Listed below are the electron affinity, band gap and ionisation energy of 16 films with (010) faces. All values are calculated, with HSE06@PBE as the method and GPAW as the program. All calculations start from structures that had previously been relaxed with PBE.

| crystal | crystal structure | film | electron affinity (eV) | band gap (eV) | ionisation energy (eV) |
|---|---|---|---|---|---|
| HfSiO4(010) | Cmmm | 6.6 Å | 4.62 | 3.97 | 8.594 |
| ZrO2(010) | P2_1/c | 7.9 Å | 1.35 | 3.58 | 4.931 |
| ZrGeO4(010) | Cmmm | 13.5 Å | 5.69 | 3.01 | 8.706 |
| Al2Ga2AsP3(010) | Cm | 3.9 Å | 3.47 | 2.81 | 6.280 |
| AlGa2P2N(010) | – | 7 Å, P at the surface | 3.50 | 2.55 | 6.049 |
| MgSn2O3(010) | P2_1/m | 6.0 Å | 2.86 | 2.40 | 5.260 |
| GeSnO4(010) | Cmmm | 10.0 Å | 6.32 | 2.22 | 8.541 |
| YInB2N4(010) | Cm | 5.8 Å | 3.27 | 1.89 | 5.153 |
| GeSnN2(010) | Ima2 | 3.9 Å | 3.62 | 1.85 | 5.473 |
| ZnCdHgTe3(010) | Cm | 9.2 Å | 3.82 | 1.78 | 5.604 |
| Al3AsP2(010) | Imm2 | 11.8 Å | 4.16 | 1.77 | 5.925 |
| Al2GaAsP2(010) | Imm2 | 11.8 Å | 3.98 | 1.76 | 5.742 |
| TlAgSe(010) | Pnma | 4.7 Å | 2.82 | 1.75 | 4.571 |
| As2Te2S(010) | C2/m | 7.7 Å | 4.12 | 1.35 | 5.469 |
| Al2GaIn2P5(010) | Cm | 6.0 Å | 4.59 | 1.33 | 5.913 |
| BaGa2As2(010) | P2_1/c | 20.2 Å | 3.38 | 1.12 | 4.507 |

- Where the ionisation energy is higher, the electron affinity is usually larger too.
- Al2Ga2AsP3(010) and As2Te2S(010) form an exception: the higher ionisation energy belongs to Al2Ga2AsP3(010) (6.280 eV, compared with 5.469 eV), whereas its electron affinity (3.47 eV) is smaller than that of As2Te2S(010) (4.12 eV).
- The 3 crystals that contain germanium have a mean electron affinity of 5.21 eV, compared with 3.53 eV for the others.